## Table of maximum gap near the Fermi level, maximum atomic spin moment and defect formation energy for nitrogen interstitials

For 13 nitrogen interstitials, the maximum gap near the Fermi level, maximum atomic spin moment and defect formation energy were calculated at the PBE level using Quantum ESPRESSO. The results are collected in the following table.

```
crystal     crystal structure                                                                      defect  max. gap near the Fermi level (eV)  max. spin moment of an atom (μB)  defect formation energy (eV)
AlGaInN3                 P3m1                                            N interstitial, cell of 37 atoms                                0.46                               0.3                           3.2
Si3N4                  P6_3/m                                            N interstitial, cell of 29 atoms                                2.02                               0.2                           5.2
AlB2N3                 Cmc2_1                                            N interstitial, cell of 49 atoms                                3.10                               0.3                           4.3
AlGa3In4N8                P-4                                            N interstitial, cell of 33 atoms                                0.24                               0.3                           3.7
GaN                  wurtzite  N interstitial, +3.6% biaxial strain in the (0001) plane, cell of 37 atoms                                0.35                               0.3                           3.7
InAlN2                   P3m1                                            N interstitial, cell of 37 atoms                                0.37                               0.3                           2.9
Al2GaBN4                 Aem2                                            N interstitial, cell of 33 atoms                                1.08                               0.3                           4.0
Ge3N4                   I-43d                                            N interstitial, cell of 29 atoms                                0.22                               0.2                           4.0
Al3InN4                 P-43m                                            N interstitial, cell of 33 atoms                                0.82                               0.2                           3.9
AlGa2N3                  P3m1                                            N interstitial, cell of 37 atoms                                0.82                               0.3                           4.2
Al2Ga3InN6               P3m1                                            N interstitial, cell of 37 atoms                                0.44                               0.3                           3.9
LiZnN            half-Heusler                                            N interstitial, cell of 49 atoms                                0.35                               0.2                           3.1
AlN               zinc blende                                            N interstitial, cell of 55 atoms                                1.07                               0.3                           7.8
```

The defect formation energy and the maximum gap near the Fermi level tend to rise together: where the defect formation energy is higher, the maximum gap near the Fermi level is usually larger too. Compare the N interstitial in Ge3N4 and the N interstitial in AlGaInN3: the defect formation energy is 4.0 eV for the N interstitial in Ge3N4 and 3.2 eV for the N interstitial in AlGaInN3, so the N interstitial in Ge3N4 has the higher defect formation energy. Its maximum gap near the Fermi level, however, is smaller: 0.22 eV against 0.46 eV. All defects are taken as neutral. Their energies are given for exchange of atoms with the pure elements.